## A look at Fermi velocity, formation energy and net spin moment per atom in crystals that contain strontium

What follows are the calculated Fermi velocity, formation energy and net spin moment per atom of 8 crystals that contain strontium. The method was PBE, and the program was VASP 6.6.1.

| crystal | structure | mean Fermi velocity (×10⁵ m/s) | formation energy (eV/atom) | net moment per atom (μB) |
|---|---|---|---|---|
| SrFeSO | Pmmm | 3.159 | −1.297 | 0.8 |
| SrEuTeSe | R3m | 1.254 | −1.863 | 1.7 |
| Sr2SmIn | Heusler | 0.682 | −0.086 | 1.7 |
| SrMnSO | Pmmm | 3.959 | −1.469 | 1.0 |
| SrEuO2 | P4/mmm | 1.119 | −2.756 | 1.7 |
| SrCoSO | Pmmm | 3.256 | −1.186 | 0.5 |
| Sr2NdIn | Heusler | 1.060 | −0.036 | 1.1 |
| SrSm | R-3m | 0.873 | 0.080 | 3.3 |

The Fermi velocity and the net spin moment per atom mostly pull in opposite directions. A higher Fermi velocity usually comes with a smaller net spin moment per atom. SrEuTeSe and Sr2NdIn break the pattern. The Fermi velocity of SrEuTeSe, 1.254 ×10⁵ m/s, is higher than the 1.060 ×10⁵ m/s of Sr2NdIn. Even so, its net spin moment per atom is larger: 1.7 μB against 1.1 μB. SrMnSO has the highest Fermi velocity in the table. The lowest belongs to Sr2SmIn.